**Results for crystals of space group R3m: formation energy, maximum zone-centre phonon frequency without LO shift, mean nearest-neighbour distance and minimum optical phonon frequency**

Calculated values of formation energy, maximum zone-centre phonon frequency without LO shift, mean nearest-neighbour distance and minimum optical phonon frequency are given below for 9 crystals of space group R3m. All were obtained with rev-vdW-DF2 in VASP.

| crystal | formation energy (eV/atom) | max. phonon at Γ, no LO shift (cm⁻¹) | mean nearest-neighbour distance (Å) | min. optical phonon at Γ (cm⁻¹) |
|---|---|---|---|---|
| ZnSnO3 | -1.552 | 559.28 | 2.0497 | 116.6 |
| InPO3 | -1.675 | 983.24 | 1.6855 | 64.5 |
| GaInS2 | -0.639 | 318.25 | 2.4508 | 58.4 |
| Ga2TeS | -0.461 | 294.75 | 2.4879 | 57.3 |
| ScInAsCl | -0.926 | 362.37 | 2.6342 | 45.7 |
| ZnSnS2 | -0.561 | 339.38 | 2.4420 | 39.7 |
| SiPbAs2 | 0.134 | 417.95 | 2.4746 | 38.7 |
| Ga2AsBr | -0.328 | 266.63 | 2.5631 | 36.3 |
| BAsN2 | -0.091 | 964.00 | 1.7180 | 10.7 |

For SiPbAs2, a formation energy of 0.134 eV/atom is obtained, the highest in the table. The lowest, -1.675 eV/atom, is obtained for InPO3. Crystals with a higher formation energy tend to have a lower minimum optical phonon frequency, though not without exceptions.

One departure from this is found for ZnSnO3 compared with InPO3. The formation energy is higher for ZnSnO3 (-1.552 eV/atom against -1.675 eV/atom), but the minimum optical phonon frequency is higher (116.6 cm⁻¹ against 64.5 cm⁻¹). A mean formation energy of -0.303 eV/atom is obtained for the 4 crystals that contain arsenic, compared with -0.978 eV/atom for the rest.